For this report I calculated the volume per atom, formation energy and density of 14 crystals that contain zirconium with PET-OMat-S, using UPET 0.3.1, and the results are collected in the table. I did not calculate the mean atomic mass, since it can be worked out from the chemical formula alone.

\begin{tabular}{lrrrrr}
\hline
crystal & structure & volume per atom (Å³) & mean atomic mass (u) & formation energy (eV/atom) & density (g/cm³) \\
\hline
Zr3Hf3C2N2 & R3 & 14.7 & 86.1 & -1.099 & 9.744 \\
ZrNbCN & R3m & 11.9 & 52.5 & -1.108 & 7.348 \\
ZrTa2N3 & P-6m2 & 11.5 & 82.5 & -1.071 & 11.953 \\
ZrC2 & P6/mmm & 10.0 & 38.4 & 0.697 & 6.397 \\
Zr3Al & Cu3Au type & 21.0 & 75.2 & -0.298 & 5.930 \\
ZrMo5N6 & P-3m1 & 10.4 & 54.6 & -0.415 & 8.692 \\
Zr2HfN3 & Immm & 12.0 & 67.2 & -1.819 & 9.311 \\
Zr2BC & P-3m1 & 13.8 & 51.3 & -0.591 & 6.165 \\
ZrHfMo2N4 & Cm & 10.9 & 64.7 & -1.041 & 9.862 \\
Zr10Al7 & P-31m & 20.6 & 64.8 & -0.369 & 5.233 \\
Zr5AuSn3 & P6\_3/mcm & 22.0 & 112.1 & -0.610 & 8.458 \\
Zr2HfPb3Se9 & P3m1 & 30.5 & 112.9 & -0.859 & 6.154 \\
ZrSi2N4 & I-42d & 10.7 & 29.1 & -1.169 & 4.500 \\
Zr4Si5P3 & Pm & 17.0 & 49.9 & -0.739 & 4.882 \\
\hline
\end{tabular}

As far as I can see, the mean atomic mass tends to be higher where the volume per atom is larger, with some exceptions. An example that breaks the pattern is Zr4Si5P3 compared with ZrTa2N3. Its volume per atom (17.0 Å³) is larger than that of ZrTa2N3 (11.5 Å³), and still its mean atomic mass (49.9 u) is lower than the 82.5 u of ZrTa2N3. The volume per atom ranges from 10.0 Å³ for ZrC2 to 30.5 Å³ for Zr2HfPb3Se9.